Here we look at 12 point defects in crystals that contain niobium. Their change in volume per atom, distance to the site's neighbours and density of states near the Fermi level were calculated in the unnamed code with HSE06, and the table below shows the results.

```
crystal     crystal structure                      defect  change in volume (%)  mean distance to neighbours (Å)  DOS within 0.4 eV of the Fermi level (states/eV per atom)
Nb4Sn3                 I4/mmm  Al-doped, cell of 35 atoms                 −0.78                             3.13                                                        0.4
Nb3Au2                 I4/mmm  Mo-doped, cell of 25 atoms                 −0.70                             3.00                                                        0.5
NbAlRu2               Heusler  Fe-doped, cell of 32 atoms                 −0.65                             2.62                                                        0.0
Nb3Sn                   Pm-3n  Sb-doped, cell of 32 atoms                 −0.18                             2.94                                                        0.9
Sr3NbAl2O9              P-3m1                    11.1% La                 −0.06                             2.69                                                        0.3
NbC                 rock salt  Sc-doped, cell of 32 atoms                  0.42                             2.25                                                        0.3
Nb3S4                  P6_3/m  Ti-doped, cell of 28 atoms                  0.49                             2.63                                                        0.2
NbO                     Pm-3m   C-doped, cell of 24 atoms                  0.71                             2.07                                                        0.2
Ta4Nb4CN3                P3m1  Sb-doped, cell of 48 atoms                  1.24                             2.71                                                        0.3
Nb3Se4                 P6_3/m  Te-doped, cell of 42 atoms                  1.41                             2.82                                                        0.3
Nb5Ge3B              P6_3/mcm                    16.7% Sb                  2.36                             2.95                                                        0.4
Nb2AlC               P6_3/mmc                      25% Cd                  2.74                             3.10                                                        0.3
```

On the whole, the density of states near the Fermi level rises along with the distance to the site's neighbours: where the distance to the site's neighbours is larger, the density of states near the Fermi level is usually higher too. Contrary to this tendency, Nb2AlC with 25% Cd has a larger distance to the site's neighbours than Sb-doped Nb3Sn (3.10 Å against 2.94 Å), while its density of states near the Fermi level is lower (0.3 states/eV per atom against 0.9 states/eV per atom). Another counterexample is found in Ti-doped Nb3S4 and Sc-doped NbC, since Ti-doped Nb3S4 has the larger distance to the site's neighbours of the two (2.63 Å, compared with 2.25 Å for Sc-doped NbC) and yet its density of states near the Fermi level, 0.2 states/eV per atom, is lower than the 0.3 states/eV per atom of Sc-doped NbC. The distance to the site's neighbours is largest for Al-doped Nb4Sn3, at 3.13 Å, and smallest for C-doped NbO, at 2.07 Å. With distances to the site's neighbours of 2.94 Å and 2.95 Å, Sb-doped Nb3Sn and Nb5Ge3B with 16.7% Sb are practically alike in this respect, but their densities of states near the Fermi level of 0.9 states/eV per atom and 0.4 states/eV per atom are clearly apart.